Calculated values of volume per atom and density are tabulated for 18 crystals of space group R-3m that contain boron. The method is PBE and the program VASP. The mean atomic mass column is obtained from the formula, not from the calculations.

| crystal | mean atomic mass (u) | volume per atom (Å³) | density (g/cm³) |
|---|---|---|---|
| Ca2B | 30.3 | 29.4 | 1.7 |
| Zr7B | 81.2 | 22.3 | 6.0 |
| SrB | 49.2 | 21.7 | 3.8 |
| YB | 49.9 | 18.8 | 4.4 |
| Nb2B | 65.5 | 15.1 | 7.2 |
| BeB3P2 | 17.2 | 13.3 | 2.1 |
| LaB6 | 29.1 | 13.1 | 3.7 |
| InB3 | 36.8 | 12.0 | 5.1 |
| Al2BN3 | 17.8 | 11.8 | 2.5 |
| NaB3 | 13.9 | 9.8 | 2.3 |
| SiB5 | 13.7 | 9.8 | 2.3 |
| HfB3N | 45.0 | 9.6 | 7.8 |
| Al3BN2 | 20.0 | 9.3 | 3.6 |
| Si2B3 | 17.7 | 9.2 | 3.2 |
| W2B5 | 60.2 | 8.4 | 11.8 |
| Mn3B4 | 29.7 | 8.3 | 6.0 |
| NaB6 | 12.5 | 7.5 | 2.8 |
| B3N2 | 12.1 | 5.7 | 3.5 |

At 11.8 g/cm³, the density of W2B5 is the highest in the table. That of Ca2B, 1.7 g/cm³, is the lowest. Where the mean atomic mass is higher, the density is mostly higher too. Ca2B and B3N2 go against this: Ca2B has the higher mean atomic mass (30.3 u against 12.1 u), yet its density is lower (1.7 g/cm³ against 3.5 g/cm³). Ca2B has heavier atoms than B3N2, yet it is less dense. The reason is the volume per atom, which is 29.4 Å³ for Ca2B and only 5.7 Å³ for B3N2. SrB and Mn3B4 are a further exception. SrB has the higher mean atomic mass (49.2 u against 29.7 u), yet its density of 3.8 g/cm³ is lower than that of Mn3B4, which is 6.0 g/cm³. The volume per atom of SrB is 21.7 Å³, compared with 8.3 Å³ for Mn3B4. This larger volume outweighs its heavier atoms, so SrB is the less dense.